For 11 films with (010) faces I computed the surface energy, electron affinity, ionisation energy and mean nearest-neighbour distance using PBEsol as implemented in VASP. The values are collected below.

```
crystal         crystal structure    film  surface energy (J/m²)  electron affinity (eV)  ionisation energy (eV)  mean nearest-neighbour distance (Å)
NbNO(010)                  P2_1/c   5.0 Å                   2.88                   2.286                     3.2                                1.904
Na2Zn2S3(010)              P2_1/c  10.6 Å                   0.43                   2.646                     5.0                                2.401
Mg3Zn2O5(010)                Immm   8.5 Å                   0.91                   2.723                     5.2                                2.101
Mg2SeS(010)                  Pmmn  10.6 Å                   0.43                   3.061                     5.1                                2.595
CaMgSi(010)                  Pnma  11.0 Å                   1.10                   3.342                     3.5                                2.784
Ca2CuO3(010)                 Immm   7.6 Å                   1.16                   3.486                     4.1                                2.028
MgZnO2(010)                    Cm   4.9 Å                   1.29                   3.499                     5.6                                1.902
Al3Ga2P5(010)                  Cm   3.9 Å                   0.77                   3.853                     5.9                                2.288
GeSnS2(010)                    Cm   5.9 Å                   0.41                   3.946                     4.4                                2.426
Pb4Te2SeS(010)               C2/m  11.0 Å                   0.46                   4.327                     4.5                                2.939
HfGeO4(010)                  Cmmm   6.6 Å                   1.01                   5.453                     7.5                                1.904
```

- As a rule, a higher surface energy goes with a smaller mean nearest-neighbour distance in this table.
- An exception I find is CaMgSi(010), whose surface energy (1.10 J/m²) is higher than that of Na2Zn2S3(010) (0.43 J/m²) while its mean nearest-neighbour distance (2.784 Å) is larger than that of Na2Zn2S3(010) (2.401 Å).
- Of all entries, NbNO(010) comes out with the highest surface energy (2.88 J/m²), while GeSnS2(010) has the lowest (0.41 J/m²).
- Mean surface energy: 0.43 J/m² over the 4 crystals that contain sulfur, 1.30 J/m² over the rest.